# Table of maximum gap near the Fermi level and distance to the site's neighbours for point defects in crystals that contain tellurium

Listed here are 9 point defects in crystals that contain tellurium with their maximum gap near the Fermi level and distance to the site's neighbours. These are calculated values, obtained with r2SCAN+rVV10 in VASP, not measurements.

| crystal | crystal structure | defect | max. gap near the Fermi level (eV) | mean distance to neighbours (Å) |
|---|---|---|---|---|
| WTeSe | P-6m2 | Nb-doped, cell of 24 atoms | 0.339 | 2.77 |
| WTe2 | P6_3/mmc | Sb-doped, cell of 24 atoms | 0.599 | 2.73 |
| Te4S5 | P1 | 25% Sb | 0.389 | 2.48 |
| GeBi2Te4 | R-3m | 25% Hg | 0.470 | 3.21 |
| Sc2Ge2Te5 | P-3m1 | 5% Sb | 0.691 | 2.94 |
| ScGeBiTe4 | R3m | Ga-doped, cell of 28 atoms | 0.395 | 3.25 |
| IrTe6I3 | R-3c | Fe-doped, cell of 40 atoms | 0.924 | 2.67 |
| MoTe2 | P6_3/mmc | 6.25% Sb | 0.418 | 2.74 |
| Mo4Te5Se3 | Pm | I-doped, cell of 24 atoms | 0.640 | 2.77 |

Knowing the maximum gap near the Fermi level of a crystal here tells one little about its distance to the site's neighbours. Although the maximum gap near the Fermi level of Te4S5 with 25% Sb (0.389 eV) is close to that of Ga-doped ScGeBiTe4 (0.395 eV), their distances to the site's neighbours are well apart, at 2.48 Å and 3.25 Å. The maximum gap near the Fermi level ranges from 0.339 eV for Nb-doped WTeSe to 0.924 eV for Fe-doped IrTe6I3.